# Calculated mean nearest-neighbour distance and formation energy of crystals of two elements

In this round I calculated mean nearest-neighbour distance and formation energy for 12 crystals of two elements using Quantum ESPRESSO 7.5 with rev-vdW-DF2, and I list the values here.

| crystal | structure | mean nearest-neighbour distance (Å) | formation energy (eV/atom) |
|---|---|---|---|
| BSb | P6_3/mmc | 2.15 | 0.857 |
| InSb | P4/nmm | 3.28 | 0.119 |
| AsS | rock salt | 2.68 | 0.084 |
| WS2 | Pa-3 | 2.42 | -0.327 |
| Sb2S3 | Pnma | 2.55 | -0.380 |
| NbTe2 | CdI2 type | 2.81 | -0.410 |
| GaSe | R3m | 2.47 | -0.561 |
| TlI | CsCl type | 3.64 | -0.850 |
| WS2 | P6_3/mmc | 2.42 | -0.966 |
| AgF2 | Pbca | 2.10 | -1.173 |
| LiCl | CsCl type | 2.82 | -1.721 |
| ScCl3 | R-3 | 2.49 | -2.328 |

The mean nearest-neighbour distance ranges from 2.10 Å for AgF2 to 3.64 Å for TlI. The values of formation energy do not follow the mean nearest-neighbour distance in any obvious way. Although GaSe (2.47 Å) and ScCl3 (2.49 Å) are nearly equal in mean nearest-neighbour distance, they differ clearly in formation energy, with -0.561 eV/atom and -2.328 eV/atom respectively.